# Crystals that contain zinc and their calculated volume per atom and band gap

The table below gives the volume per atom and band gap of 9 crystals that contain zinc. I calculated all values with r2SCAN+rVV10 in the unnamed code.

```
crystal          structure  volume per atom (Å³)  band gap (eV)
ZnBi2               I4/mmm                 26.84           0.00
Zn2In2Se3S          P4/mmm                 20.90           0.00
Mg2ZnCdS4           P4/mmm                 17.91           0.00
ZnNiSb        half-Heusler                 16.75           0.00
Zn2Sn3O5              R-3m                 13.10           0.00
MgZn3O4              P-4m2                 11.70           1.67
ZnNiCu2             P4/mmm                 11.36           0.00
ZnAlInO4              Imma                 10.97           2.79
ScZn2Al2InO8          C2/m                 10.77           3.38
```

The volume per atom is largest for ZnBi2 and smallest for ScZn2Al2InO8, with values of 26.84 Å³ and 10.77 Å³. Where one crystal has a larger volume per atom than another, its band gap is in most cases smaller. Compared with ZnNiCu2, MgZn3O4 has a larger volume per atom, 11.70 Å³ against 11.36 Å³. Its band gap, however, is larger: 1.67 eV for MgZn3O4 and 0.00 eV for ZnNiCu2. Of the crystals in the table, 4 contain oxygen. Their mean volume per atom is 11.63 Å³, compared with 18.75 Å³ for the remaining ones.